## Exercise: distance to the site's neighbours, substitution energy and change in volume per atom for point defects in crystals that contain hafnium

The table holds calculated distance to the site's neighbours, substitution energy and change in volume per atom for 8 point defects in crystals that contain hafnium. The method was PET-OMat-S, and the program was UPET 0.3.1.

<table>
<tr><th>crystal</th><th>crystal structure</th><th>defect</th><th>mean distance to neighbours (Å)</th><th>substitution energy (eV)</th><th>change in volume (%)</th></tr>
<tr><td>ZrHfTi2N4</td><td>I-4m2</td><td>Bi-doped, cell of 32 atoms</td><td>2.380</td><td>7.429</td><td>3.94</td></tr>
<tr><td>HfSiC2</td><td>P3m1</td><td>As-doped, cell of 32 atoms</td><td>2.232</td><td>2.675</td><td>3.66</td></tr>
<tr><td>HfTe2</td><td>Fd-3m</td><td>In-doped, cell of 48 atoms</td><td>3.014</td><td>2.123</td><td>0.91</td></tr>
<tr><td>Hf4C3N</td><td>Pm-3m</td><td>Sn-doped, cell of 32 atoms</td><td>2.348</td><td>5.955</td><td>0.50</td></tr>
<tr><td>Hf2GeO6</td><td>C222</td><td>Al-doped, cell of 36 atoms</td><td>1.762</td><td>-1.594</td><td>-0.03</td></tr>
<tr><td>HfTiSi4</td><td>Amm2</td><td>Ta-doped, cell of 54 atoms</td><td>2.759</td><td>0.700</td><td>-0.56</td></tr>
<tr><td>Hf3Ru2</td><td>P6_3/m</td><td>Fe-doped, cell of 30 atoms</td><td>2.224</td><td>-0.226</td><td>-1.18</td></tr>
<tr><td>HfTiH4</td><td>R-3m</td><td>V-doped, cell of 24 atoms</td><td>1.903</td><td>1.045</td><td>-1.50</td></tr>
</table>

Sort the crystals by substitution energy. The change in volume per atom then mostly grows as well. So a higher substitution energy tends to mean a larger change in volume per atom. Compare V-doped HfTiH4 and Al-doped Hf2GeO6. The substitution energy is higher for V-doped HfTiH4, 1.045 eV against -1.594 eV. Still, the change in volume per atom of V-doped HfTiH4 is smaller, -1.50 % against -0.03 %. The defect energies are for neutral defects. Atoms that are added or removed are exchanged with the pure elements.